Calculations with PBE in GPAW gave the electron affinity, mean nearest-neighbour distance and ionisation energy of 13 films that contain gallium, which are collected in this table.

| crystal | crystal structure | film | electron affinity (eV) | mean nearest-neighbour distance (Å) | ionisation energy (eV) |
|---|---|---|---|---|---|
| GaIn2Sb2As(010) | Imm2 | 20.2 Å | 4.5 | 2.6613 | 4.54 |
| Al2Ga3As5(100) | Imm2 | 6.1 Å | 4.8 | 2.4781 | 5.16 |
| GaAlSb2(11-20) | R3m | 6.6 Å | 4.7 | 2.6838 | 4.76 |
| Al3Ga3Bi2SbAs3(010) | Cm | 19.2 Å | 4.0 | 2.5544 | 4.28 |
| Al2GaP3(100) | I-4m2 | 3.9 Å | 3.7 | 2.3109 | 5.92 |
| Ga2InAs3(100) | I-4m2 | 6.2 Å | 4.6 | 2.5346 | 4.90 |
| GaBAs2(11-20) | P3m1 | 3.7 Å | 4.0 | 2.1552 | 5.35 |
| CaGa2GeTe(11-20) | P6_3mc | 4.2 Å | 3.6 | 2.6405 | 4.24 |
| AlGaSe3(010) | Cc | 10.3 Å | 4.2 | 2.3876 | 5.96 |
| AlGaInAs3(100) | Imm2 | 8.3 Å | 3.9 | 2.5080 | 5.00 |
| Al2GaSbAs2(100) | I-4m2 | 6.3 Å | 4.8 | 2.5233 | 4.92 |
| NaGaSe2(101) | I4/mcm | 4.9 Å | 2.5 | 2.5932 | 4.52 |
| GaAlAs2(11-20) | R3m | 12.2 Å | 4.1 | 2.4729 | 5.13 |

Where the ionisation energy was higher, the mean nearest-neighbour distance was usually smaller. The tendency did not hold for GaAlSb2(11-20) and Al3Ga3Bi2SbAs3(010). GaAlSb2(11-20) had an ionisation energy of 4.76 eV and a mean nearest-neighbour distance of 2.6838 Å, while Al3Ga3Bi2SbAs3(010) had 4.28 eV and 2.5544 Å, so the higher ionisation energy came with the larger mean nearest-neighbour distance. In the comparison of AlGaSe3(010) with GaBAs2(11-20), the tendency was broken as well. The ionisation energy of AlGaSe3(010) was higher than that of GaBAs2(11-20) (5.96 eV against 5.35 eV), but its mean nearest-neighbour distance was larger (2.3876 Å against 2.1552 Å). Of the crystals in the table, AlGaSe3(010) had the highest ionisation energy, at 5.96 eV, and CaGa2GeTe(11-20) the lowest, at 4.24 eV.